Calculations with PBE, carried out in FLEUR, gave the band gaps of 11 crystals with the wurtzite structure shown in the table. Prior to these calculations, the structures were relaxed with PBEsol. The values of mean atomic mass were taken from the formulas and were not part of the computed results. It should be kept in mind that PBE tends to give band gaps below the measured values.

| crystal | band gap (eV) | mean atomic mass (u) |
|---|---|---|
| BeO | 7.639 | 13 |
| BeS | 3.616 | 21 |
| CuO | 0.000 | 40 |
| BeSe | 3.239 | 44 |
| AgH | 0.851 | 54 |
| BeTe | 2.191 | 68 |
| AgBr | 1.052 | 94 |
| GeSn | 0.000 | 96 |
| AgI | 1.369 | 117 |
| InBi | 0.000 | 162 |
| HgTe | 0.000 | 164 |

A tendency was seen for the band gap to be smaller in crystals with a higher mean atomic mass. Compared with CuO, AgI had a higher mean atomic mass (117 u against 40 u) but a larger band gap (1.369 eV against 0.000 eV), contrary to the trend. Replacing one element by the next one down its group lowered the band gap at every step: BeO 7.639 eV, BeS 3.616 eV, BeSe 3.239 eV, BeTe 2.191 eV. A mean band gap of 4.171 eV was found for the 4 crystals that contain beryllium, against 0.467 eV for the others.